# Films that contain zinc, calculated band gap and surface energy

Calculated values (PBE, CP2K 2026.2) of the band gap and surface energy are tabulated for 10 films that contain zinc.

| crystal | crystal structure | film | band gap (eV) | surface energy (J/m²) |
|---|---|---|---|---|
| ZnPt3(111) | Cu3Au type | 9.1 Å | 0.0 | 1.43 |
| ZnNiCuPt(110) | Pmm2 | 8.7 Å | 0.0 | 1.32 |
| Hf4ZnSi(100) | I422 | 9.9 Å | 0.0 | 2.20 |
| LaZnSbO(100) | P4/nmm | 6.4 Å | 0.2 | 0.67 |
| ZnGeN2(11-20) | R3m | 4.8 Å | 0.5 | 1.25 |
| ZnHgO2(11-20) | P3m1 | 6.8 Å | 1.2 | 0.33 |
| Zn5TeS4(100) | I-4m2 | 7.9 Å | 1.4 | 0.33 |
| ZnCdTeSe(11-20) | R3m | 8.6 Å | 1.5 | 0.24 |
| Zn2SeS(10-10) | P6_3mc | 10.3 Å | 1.6 | 0.40 |
| Zn5TeSe2S2(11-20) | R3m | 6.1 Å | 2.0 | 0.28 |

The highest surface energy in the table is found for Hf4ZnSi(100) (2.20 J/m²), the lowest for ZnCdTeSe(11-20) (0.24 J/m²). As a rule, the band gap falls as the surface energy rises in this table.

Against the tendency, the band gap of Zn2SeS(10-10) is larger than that of ZnHgO2(11-20) (1.6 eV against 1.2 eV), although Zn2SeS(10-10) has the higher surface energy (0.40 J/m² against 0.33 J/m²). The 3 crystals that contain tellurium have a mean surface energy of 0.28 J/m², the others one of 1.09 J/m².